We calculated the formation energies for 11 crystals that contain tin, using PBE in GPAW, and collected the results in the table that follows. The mean atomic mass column is different from the others, since it comes straight from the formula rather than from any calculation.

```
crystal     structure  formation energy (eV/atom)  mean atomic mass (u)
SiGe2SnPb8     I4/mmm                       0.160                162.47
In3CuAg3Sn       Pmm2                       0.011                106.29
AlMo6Sn          Pm-3                      -0.088                 90.17
InCu9SnSb        P4mm                       0.046                 77.27
SiSn             Imm2                       0.146                 73.40
ZrSnS4          P-4m2                      -0.773                 56.36
Zn2CdSnO4        P4mm                      -0.960                 53.23
V4GeSn3H4       P-6m2                       0.005                 53.05
ZnSnN2           Ima2                       0.117                 53.03
Si10GeSn4C         Pm                       0.216                 52.52
TiSnO2            P-6                      -1.705                 49.64
```

Sorting by mean atomic mass leaves the formation energies scattered, so for this set there is no clear link between them. If you run down the column, Si10GeSn4C has the highest formation energy at 0.216 eV/atom, and TiSnO2 has the lowest at -1.705 eV/atom.